## Crystals of space group Cc: effective electron mass and band gap

This table collects effective electron mass and band gap for 6 crystals of space group Cc, each calculated with PBE+D3(BJ) in CP2K. The structures used here had earlier been relaxed with PBEsol.

| crystal | electron mass (mₑ) | band gap (eV) |
|---|---|---|
| Al3InAs4 | 0.086 | 1.282 |
| GaAl3As4 | 0.102 | 1.360 |
| GaBTeO2 | 0.239 | 1.040 |
| Si3Ge3N8 | 0.414 | 3.498 |
| Si2GeN4 | 0.494 | 3.477 |
| Si5GeN8 | 0.568 | 4.261 |

Si5GeN8 and GaBTeO2 mark the two ends of the range in band gap, with 4.261 eV and 1.040 eV. Crystals with a larger band gap mostly have a larger effective electron mass as well. Al3InAs4 and GaBTeO2 go against this: Al3InAs4 has the larger band gap of the two (1.282 eV against 1.040 eV), yet its effective electron mass is smaller, 0.086 mₑ against 0.239 mₑ.